Effective hole mass, band gap and effective electron mass for a set of crystals that contain gallium

Below are 10 crystals that contain gallium with their effective hole mass, band gap and effective electron mass. Each value was calculated in VASP 6.6.1 with TASK. The crystal structures were relaxed with HSE06 before these calculations.

| crystal | structure | hole mass (mₑ) | band gap (eV) | electron mass (mₑ) |
|---|---|---|---|---|
| GaAs | wurtzite | 0.184 | 1.5 | 0.1 |
| ZnGa2SiAs4 | I-42m | 0.231 | 1.7 | 0.2 |
| Ga2BAs2P | Imm2 | 0.200 | 0.9 | 0.3 |
| GaCuS2 | R-3m | 0.683 | 1.3 | 0.3 |
| SrAlGaSe4 | P4/nbm | 0.787 | 2.9 | 0.3 |
| ZnAlGaSiAs4 | I-4 | 0.269 | 2.2 | 0.3 |
| GaAsO3 | R3m | 1.652 | 4.3 | 0.4 |
| GaBN2 | R3m | 0.562 | 3.9 | 0.4 |
| LuGaO3 | R-3c | 1.578 | 5.8 | 0.5 |
| AlGaTeS2 | Imm2 | 1.958 | 3.0 | 0.5 |

Crystals with a larger band gap mostly have a larger effective electron mass as well. There are exceptions. One exception is ZnGa2SiAs4. It has a larger band gap than Ga2BAs2P (1.7 eV against 0.9 eV), but its effective electron mass is smaller (0.2 mₑ against 0.3 mₑ).

Likewise, GaAsO3 has a larger band gap than AlGaTeS2, 4.3 eV against 3.0 eV, but a smaller effective electron mass, 0.4 mₑ against 0.5 mₑ. The largest band gap belongs to LuGaO3 (5.8 eV). The smallest band gap belongs to Ga2BAs2P (0.9 eV).